We calculate the defect formation energy, gap between filled and empty levels and maximum shift of a host atom of 8 oxygen interstitials with PBEsol, using the unnamed plane-wave code, and collect the results in the table below.

```
crystal	crystal structure	defect	defect formation energy (eV)	gap between filled and empty levels (eV)	max. shift of a host atom (Å)
SiC	P6_3mc	O interstitial, cell of 49 atoms	0.88	1.4	0.470
BaSrTi2O6	Pmm2	O interstitial, cell of 31 atoms	1.50	1.9	0.955
LuTlSe2	R-3m	O interstitial, cell of 29 atoms	-1.26	0.3	1.092
YScSi2O7	C2	O interstitial, cell of 34 atoms	1.59	4.0	0.822
Mg3BiSb	P3m1	O interstitial, −0.8% biaxial strain in the (0001) plane, cell of 46 atoms	-3.24	0.3	0.838
La2O3	Ia-3	O interstitial, cell of 41 atoms	5.96	3.4	1.210
AlGa2InO6	R3	O interstitial, cell of 41 atoms	2.28	2.1	0.684
MgZnSiO4	Imma	O interstitial, cell of 29 atoms	1.46	3.0	1.084
```

The defect formation energy and the maximum shift of a host atom show no clear relation in this table. We consider neutral defects only, and the energies assume atoms exchanged with the pure elements.